Listed here are the lattice parameter b and lattice parameter c of 6 crystals with the wurtzite structure. All values were obtained from PET-OMat-S calculations run in UPET.

\begin{tabular}{lrr}
\hline
crystal & b (Å) & c (Å) \\
\hline
CdS & 7.285 & 6.83 \\
CuO & 5.468 & 5.34 \\
MgO & 5.745 & 5.13 \\
HgS & 7.357 & 6.92 \\
ZnO & 5.698 & 5.30 \\
NiS & 5.976 & 6.12 \\
\hline
\end{tabular}

In terms of lattice parameter b, HgS comes out on top with 7.357 Å, and CuO at the bottom with 5.468 Å. A larger lattice parameter b mostly goes together with a larger lattice parameter c in this table.

Exceptions exist, such as MgO compared with CuO. The lattice parameter b of MgO (5.745 Å) is larger than that of CuO (5.468 Å), but its lattice parameter c (5.13 Å) is smaller than 5.34 Å. When only the 3 crystals that contain sulfur are considered, the mean lattice parameter b is 6.873 Å. The rest average 5.637 Å.